### Comparing distance to the site's neighbours and change in volume per atom across point defects in crystals that contain iridium

The table lists the distance to the site's neighbours and change in volume per atom of 7 point defects in crystals that contain iridium. All values were calculated with TPSS in VASP.

| crystal | crystal structure | defect | mean distance to neighbours (Å) | change in volume (%) |
|---|---|---|---|---|
| Al3CuIr2Ru2 | I-4m2 | 16.7% Ge | 2.57 | 0.1 |
| AlIr | CsCl type | 12.5% Ge | 2.61 | 0.9 |
| IrRu3O8 | Pmmm | 6.25% N | 1.92 | 0.1 |
| V6CoIr | Pm-3 | Fe-doped, cell of 32 atoms | 2.61 | 0.0 |
| PtIrSi2 | Pmn2_1 | Bi-doped, cell of 32 atoms | 2.76 | 3.1 |
| Al4Co3Ir | P4/mmm | 16.7% Mn | 2.46 | 0.5 |
| InIrBi | half-Heusler | Sb-doped, cell of 24 atoms | 2.73 | -0.8 |

The largest distance to the site's neighbours belongs to Bi-doped PtIrSi2, with 2.76 Å. The smallest distance to the site's neighbours belongs to IrRu3O8 with 6.25% N, with 1.92 Å. In this table, the change in volume per atom and the distance to the site's neighbours do not seem to be related.